Films that contain niobium: mean nearest-neighbour distance and surface energy

This brief covers 14 films that contain niobium. For each, it gives mean nearest-neighbour distance and surface energy. The values come from MACE-MPA-0+D3(BJ) calculations run in MACE.

| crystal | crystal structure | film | mean nearest-neighbour distance (Å) | surface energy (J/m²) |
|---|---|---|---|---|
| NbVO5(010) | Cm | 9.2 Å | 1.7711 | 0.75 |
| Nb2O5(100) | C2/m | 6.5 Å | 1.8883 | 0.93 |
| TaNbO5(010) | P2_1/m | 5.7 Å | 1.8884 | 0.79 |
| LiNbO3(11-20) | R3c | 10.4 Å | 1.9008 | 1.30 |
| NbGaO4(100) | C2/m | 17.9 Å | 1.9057 | 1.38 |
| Li2TaNbO6(11-20) | R-3 | 7.8 Å | 1.9136 | 1.46 |
| LaNbO4(010) | C2/c | 5.7 Å | 1.9556 | 1.12 |
| Li2NbBiO6(11-20) | R-3 | 10.4 Å | 1.9664 | 0.98 |
| Sc2TaNbO8(001) | Immm | 6.8 Å | 1.9857 | 0.71 |
| YNbO4(001) | P2_1 | 15.8 Å | 2.0335 | 2.13 |
| NbN(110) | I4_1md | 7.1 Å | 2.1555 | 3.32 |
| NbP(110) | I4_1md | 7.1 Å | 2.4402 | 2.67 |
| NbAlFe2(110) | Heusler | 4.2 Å | 2.4985 | 2.78 |
| NbFeSb(110) | half-Heusler | 16.8 Å | 2.5025 | 2.31 |

NbN(110) has the highest surface energy in the table: 3.32 J/m². Sc2TaNbO8(001) has the lowest: 0.71 J/m². Sorting by mean nearest-neighbour distance roughly sorts by surface energy too. The crystals with a larger mean nearest-neighbour distance mostly show a higher surface energy. The trend fails for Sc2TaNbO8(001) and LiNbO3(11-20). By mean nearest-neighbour distance, Sc2TaNbO8(001) is ahead: 1.9857 Å against 1.9008 Å. By surface energy, the result is lower for Sc2TaNbO8(001): 0.71 J/m² against 1.30 J/m². A mean surface energy of 1.16 J/m² holds for the 10 crystals that contain oxygen. The remaining ones average 2.77 J/m².